### Table of band gap, mean nearest-neighbour distance and layer spacing for sheets that contain nitrogen

Below you will find 8 sheets that contain nitrogen, each with its band gap, mean nearest-neighbour distance and layer spacing as calculated in VASP 6.6.1 with PBE+D3(BJ).

```
crystal                       form  band gap (eV)  mean nearest-neighbour distance (Å)  layer spacing (Å)
NbWI2N2                   2 layers            0.0                               2.3094               6.00
Hf2IBrN2       parallel, I over Hf            0.6                               2.4145              10.08
Hf2BrN2Cl                 2 layers            1.9                               2.3436               9.48
HfIN                      3 layers            0.9                               2.4423              10.39
ZrTiI2N2                  2 layers            0.3                               2.3376               9.15
BNO2                      3 layers            0.0                               1.4420               5.54
NbBrN      turned 180°, Br over Br            0.0                               2.2780               5.53
HfPbPN                    3 layers            0.0                               2.4360               7.27
```

If you separate out the 4 crystals that contain hafnium, their mean band gap is 0.8 eV, compared with 0.1 eV for the rest. As a rough guide, the crystals whose layer spacing is larger are mostly also the ones whose band gap is larger. Compare Hf2IBrN2 with Hf2BrN2Cl: the layer spacing is 10.08 Å for Hf2IBrN2 and 9.48 Å for Hf2BrN2Cl, so Hf2IBrN2 has the larger layer spacing. Even so, its band gap of 0.6 eV is smaller than the 1.9 eV of Hf2BrN2Cl.